For this table we took 11 crystals that contain scandium and ran LAK calculations in VASP 6.6.1 to get their band gaps. We did not relax the structures in these runs. That had been done beforehand with r2SCAN. The mean atomic mass was simply worked out from each formula and was not part of the calculated results.

| crystal | structure | band gap (eV) | mean atomic mass (u) |
|---|---|---|---|
| ScGeBiTe4 | I-4m2 | 0.0 | 119.6 |
| ScZrBC2 | Cmcm | 0.0 | 34.2 |
| Ba3Sc2HfO9 | P-3m1 | 0.0 | 55.0 |
| ScZrInC | P-6m2 | 0.0 | 65.8 |
| Sc2GeTe4 | I-4m2 | 0.5 | 96.1 |
| Sc4GaN5 | I4/m | 1.2 | 32.0 |
| ScGaN2 | C2/m | 1.9 | 35.7 |
| LiScPb2O6 | P-31m | 1.9 | 56.2 |
| ScAl5N6 | C2/m | 3.4 | 22.0 |
| ScAlO3 | Imma | 4.1 | 24.0 |
| Sc2O3 | C2/m | 4.5 | 27.6 |

Among the 4 crystals that contain oxygen, the average band gap was 2.6 eV, against 1.0 eV among all the others. We saw band gap run against mean atomic mass in the main, so that a higher mean atomic mass usually went with a smaller band gap. Take LiScPb2O6 and ScZrBC2. LiScPb2O6 had a higher mean atomic mass (56.2 u vs. 34.2 u) but a larger band gap (1.9 eV vs. 0.0 eV), which went against the trend. Another case like that was Sc2GeTe4 versus Ba3Sc2HfO9. The mean atomic mass of Sc2GeTe4 came out at 96.1 u and that of Ba3Sc2HfO9 at 55.0 u, so Sc2GeTe4 was ahead there, but the band gap of Sc2GeTe4 was larger at 0.5 eV, compared with 0.0 eV for Ba3Sc2HfO9.